Formation energy, elastic constant C33, Young's modulus and bulk modulus for a set of crystals that contain ruthenium

For 11 crystals that contain ruthenium, the formation energy, elastic constant C33, Young's modulus and bulk modulus were calculated with MACE-MPA-0. The calculations were run in MACE, and the results are collected in the table below.

| crystal | structure | formation energy (eV/atom) | C33 (GPa) | Young's modulus (GPa) | bulk modulus (GPa) |
|---|---|---|---|---|---|
| HfRu2Ge | P4/mmm | -0.558 | 439 | 256.82 | 222.5 |
| CoNiRu2 | R-3m | 0.188 | 408 | 327.49 | 243.4 |
| Co3NiRu3 | R3m | 0.170 | 396 | 328.97 | 229.8 |
| Co2RhRu | R-3m | 0.146 | 385 | 324.13 | 230.7 |
| HfRuB | P-62m | -0.743 | 325 | 295.28 | 216.0 |
| GaRu3Ge2 | P6/mmm | -0.072 | 279 | 132.35 | 152.4 |
| Ti2TaNbRu4 | P4/mmm | -0.528 | 278 | 178.08 | 215.8 |
| Sr2TaRuO6 | P4/mmm | -2.580 | 227 | 173.58 | 159.3 |
| NiRu2SiGe2 | P3m1 | -0.204 | 223 | 30.29 | 201.5 |
| EuGaRu2As | I4mm | -0.561 | 142 | 122.51 | 94.5 |
| KLaRu2Se6 | P4/mmm | -0.695 | 140 | 31.78 | 66.5 |

The elastic constant C33 ranges from 140 GPa for KLaRu2Se6 to 439 GPa for HfRu2Ge. Where the bulk modulus is higher, the elastic constant C33 is mostly higher too. Co2RhRu and HfRu2Ge run against this tendency. Co2RhRu has the higher bulk modulus (230.7 GPa against 222.5 GPa), yet its elastic constant C33 is lower (385 GPa against 439 GPa). Among the 3 entries that contain cobalt, the mean elastic constant C33 is 396 GPa. Among the other entries, it is 257 GPa.